Exercise on crystals that contain copper: minimum direct gaps

Using GPAW at the WC level, we computed the minimum direct gaps of 10 crystals that contain copper. The table collects these results. The structures used here were not relaxed with the same method: they had been relaxed with r2SCAN beforehand. The mean atomic mass is included for comparison. It is taken from the formula and does not depend on the calculations.

```
crystal     structure  minimum direct gap (eV)  mean atomic mass (u)
CaCu2GeTe4      I-42m                    0.590                    94
CaCu2GeSe4      I-42m                    0.593                    69
MgCu2SiSe4     Pmn2_1                    0.830                    62
GaCuS2       P6_3/mmc                    0.569                    49
Cu2O            Pn-3m                    0.516                    48
AlCuPt2F12        P-1                    0.738                    44
CuSeCN         P6_3mc                    1.987                    42
CuCSN          P6_3mc                    2.463                    30
CuBO2          P2_1/c                    1.655                    27
CuCNO          P6_3mc                    1.528                    26
```

No crystal in the table exceeds CuCSN in minimum direct gap (2.463 eV), and none falls below Cu2O (0.516 eV). Compare the mean atomic mass with the minimum direct gap: where the first is higher, the second is usually smaller.

Compare CaCu2GeSe4 with Cu2O. Although CaCu2GeSe4 has the higher mean atomic mass of the two (69 u against 48 u), its minimum direct gap of 0.593 eV is larger than the 0.516 eV of Cu2O. Split the table into the 3 crystals that contain carbon and the rest. The mean minimum direct gap is 1.993 eV in the first group and 0.784 eV in the second.